## Table of distance to the site's neighbours and change in volume per atom for point defects in crystals that contain zinc

Listed are 12 point defects in crystals that contain zinc with their distance to the site's neighbours and change in volume per atom, all calculated with r2SCAN+D3(BJ) as implemented in the unnamed code.

```
crystal      crystal structure                      defect  mean distance to neighbours (Å)  change in volume (%)
ZnCuAgSnTe4                I-4  Bi-doped, cell of 32 atoms                            2.971                   0.8
Zn5HgSeS5                 P3m1  Cl-doped, cell of 48 atoms                            2.560                   1.4
ZnSnP2                   I-42d  Se-doped, cell of 40 atoms                            2.542                   0.0
ZnS                   wurtzite  Hf-doped, cell of 36 atoms                            2.470                   2.1
Zn2In2S5                   R3m  Ga-doped, cell of 36 atoms                            2.384                   1.3
ZnGeAs2                  I-42d  Si-doped, cell of 40 atoms                            2.362                  -0.5
ZnIn2S4                 P6_3mc  Fe-doped, cell of 42 atoms                            2.317                   0.2
ZnHgS2                  P6_3mc  Ga-doped, cell of 32 atoms                            2.312                  -0.4
BaZn2O3                   Immm                      25% In                            2.195                   7.2
ZnO                   wurtzite  Sn-doped, cell of 36 atoms                            2.176                   2.6
ZnWO4                     P2/c  Ga-doped, cell of 24 atoms                            2.012                  -1.0
Mg3Zn2O5                  R-3m  Al-doped, cell of 70 atoms                            1.957                   0.4
```

The table gives no sign of a systematic relation between distance to the site's neighbours and change in volume per atom. BaZn2O3 with 25% In has the largest change in volume per atom in the table (7.2 %), and Ga-doped ZnWO4 has the smallest change in volume per atom (-1.0 %).